The table lists the formation energy, volume per atom and density of 6 crystals of space group Pm-3n that contain tin, calculated with PET-OMAD-S in UPET. The formula alone fixes the mean atomic mass, so this column does not depend on the calculations.

| crystal | formation energy (eV/atom) | mean atomic mass (u) | volume per atom (Å³) | density (g/cm³) |
|---|---|---|---|---|
| Nb3Sn | -0.22 | 99 | 18.175 | 9.08 |
| Ta3Sn | -0.09 | 165 | 18.120 | 15.16 |
| Zr3Sn | -0.43 | 98 | 21.480 | 7.58 |
| V3Sn | -0.11 | 68 | 14.685 | 7.68 |
| Mo3Sn | 0.02 | 102 | 16.206 | 10.41 |
| Re3Sn | 0.62 | 169 | 15.762 | 17.84 |

The volume per atom ranges from 14.685 Å³ for V3Sn to 21.480 Å³ for Zr3Sn. When we move to crystals whose formation energy is higher, the volume per atom mostly becomes smaller. Compare Mo3Sn with V3Sn: the formation energy is 0.02 eV/atom for Mo3Sn and -0.11 eV/atom for V3Sn, while the volume per atom is 16.206 Å³ and 14.685 Å³. So the crystal with the higher formation energy here has the larger volume per atom. In the series V3Sn 14.685 Å³, Nb3Sn 18.175 Å³, Ta3Sn 18.120 Å³, only one element changes, moving down its group, but the volume per atom neither rises nor falls throughout.